Crystals of space group Cm and their mean nearest-neighbour distance, density and formation energy

In this section we compare 19 crystals of space group Cm. With PBE in CP2K, we calculate their mean nearest-neighbour distance, density and formation energy, which the table lists. The column for mean atomic mass needs no calculation, since the formula alone determines it.

| crystal | mean atomic mass (u) | mean nearest-neighbour distance (Å) | density (g/cm³) | formation energy (eV/atom) |
|---|---|---|---|---|
| ScAlO3 | 24 | 1.8787 | 3.48 | -3.143 |
| ScGaO3 | 33 | 1.9486 | 4.44 | -2.601 |
| ScInO3 | 42 | 2.0775 | 5.26 | -2.455 |
| ZnSnO2 | 54 | 2.1134 | 5.27 | -1.214 |
| Ta3NbAsP3 | 100 | 2.5447 | 10.22 | -0.882 |
| Al3AsP2 | 36 | 2.4011 | 2.77 | -0.609 |
| Al3Ga3Sb2As4 | 69 | 2.5220 | 4.46 | -0.330 |
| TaWMoAs2P | 107 | 2.5292 | 10.92 | -0.325 |
| AlGa3In2As6 | 76 | 2.5191 | 4.90 | -0.322 |
| ZnHg3S4 | 99 | 2.4828 | 6.52 | -0.318 |
| VGaSb4S10 | 58 | 2.3830 | 3.75 | -0.311 |
| AlGa2Sb3 | 89 | 2.6984 | 4.84 | -0.171 |
| Al3In2Sb2N3 | 60 | 2.1236 | 5.15 | -0.123 |
| TaVH | 78 | 1.8436 | 11.30 | -0.120 |
| In5Ag4AuSn2 | 120 | 2.9404 | 8.59 | -0.011 |
| Si11Ge | 32 | 2.3684 | 2.56 | 0.006 |
| Hf3Si4Ge7 | 83 | 2.5234 | 7.02 | 0.023 |
| SiGe8Sn | 73 | 2.4883 | 4.88 | 0.034 |
| Si6Ge3C | 40 | 2.2130 | 3.45 | 0.183 |

- The largest mean nearest-neighbour distance we find is that of In5Ag4AuSn2, 2.9404 Å, and the smallest mean nearest-neighbour distance is that of TaVH, 1.8436 Å.
- Most crystals follow one pattern here: the larger the mean nearest-neighbour distance, the higher the mean atomic mass.
- Compared with TaVH, Al3AsP2 goes against the trend. It has a larger mean nearest-neighbour distance, 2.4011 Å instead of 1.8436 Å, and still its mean atomic mass of 36 u is lower than the 78 u of TaVH.
- ScAlO3 and TaVH have nearly the same mean nearest-neighbour distance (1.8787 Å and 1.8436 Å), but their mean atomic masses differ clearly (24 u and 78 u).